Crystals of space group I4/mmm: heat capacity at 300 K, transverse speed of sound and formation energy

Below are heat capacity at 300 K, transverse speed of sound and formation energy of 14 crystals of space group I4/mmm. None of the values is measured. They were computed in VASP with PBEsol.

| crystal | isobaric heat capacity at 300 K (J/(K·mol of atoms)) | transverse speed of sound (km/s) | formation energy (eV/atom) |
|---|---|---|---|
| Cs2HgO2 | 23.79 | 1.3 | -1.09 |
| Bi2SeO2 | 23.14 | 1.9 | -1.05 |
| BaCu2Se2 | 25.46 | 1.9 | -0.90 |
| Hf2Au | 25.02 | 2.0 | -0.46 |
| Ta2Mo | 24.57 | 2.0 | -0.14 |
| SrCu2Ge2 | 24.72 | 2.6 | -0.41 |
| Ti2Ag | 24.13 | 2.6 | -0.08 |
| BePd2 | 22.68 | 2.7 | -0.52 |
| SrPd2P2 | 24.33 | 2.8 | -0.89 |
| LaNi2B2C | 19.61 | 3.2 | -0.47 |
| CaFe2As2 | 23.47 | 3.3 | -0.60 |
| LaFe2P2 | 22.14 | 3.5 | -1.09 |
| ZrTa2C3 | 18.86 | 4.2 | -0.76 |
| Al2GaN3 | 17.81 | 6.1 | -0.98 |

Sorting by transverse speed of sound roughly reverses the order by heat capacity at 300 K. The crystals with a higher transverse speed of sound mostly show a lower heat capacity at 300 K. The trend fails for SrCu2Ge2 and Cs2HgO2. By transverse speed of sound, SrCu2Ge2 is ahead: 2.6 km/s against 1.3 km/s. By heat capacity at 300 K, the result is higher for SrCu2Ge2: 24.72 J/(K·mol of atoms) against 23.79 J/(K·mol of atoms). The heat capacity at 300 K spans from 17.81 J/(K·mol of atoms) for Al2GaN3 to 25.46 J/(K·mol of atoms) for BaCu2Se2.